Table of elastic constant C12 and minimum optical phonon frequency for crystals of three elements

For 11 crystals of three elements, the table reports the elastic constant C12 and minimum optical phonon frequency as calculated with SevenNet-l3i5 in SevenNet.

| crystal | C12 (GPa) | min. optical phonon at Γ (cm⁻¹) |
|---|---|---|
| ReMoO6 (P4/mmm) | 43.8 | -189 |
| TiNbRu2 (P4/mmm) | 209.9 | -66 |
| Cu2BrCl (P3m1) | 42.2 | 33 |
| Zn2Al2O5 (P6_3/mmc) | 158.3 | 40 |
| In3CuAg (P3m1) | 61.0 | 45 |
| MgCdO2 (P4/nmm) | 91.0 | 76 |
| MnAlSn (P4/nmm) | 20.2 | 99 |
| TaWC (R3m) | 169.2 | 106 |
| Na2CuO2 (I4/mmm) | 24.7 | 122 |
| Ta2NbN3 (R32) | 242.9 | 152 |
| HfVN2 (P-6m2) | 181.7 | 166 |

At 166 cm⁻¹, the minimum optical phonon frequency of HfVN2 is the highest in the table. The lowest minimum optical phonon frequency belongs to ReMoO6, with -189 cm⁻¹. No clear pattern connects the minimum optical phonon frequencies in this table with the elastic constants C12. When a phonon frequency in the table carries a minus sign, it represents an imaginary mode, which indicates that this form of the structure is not stable.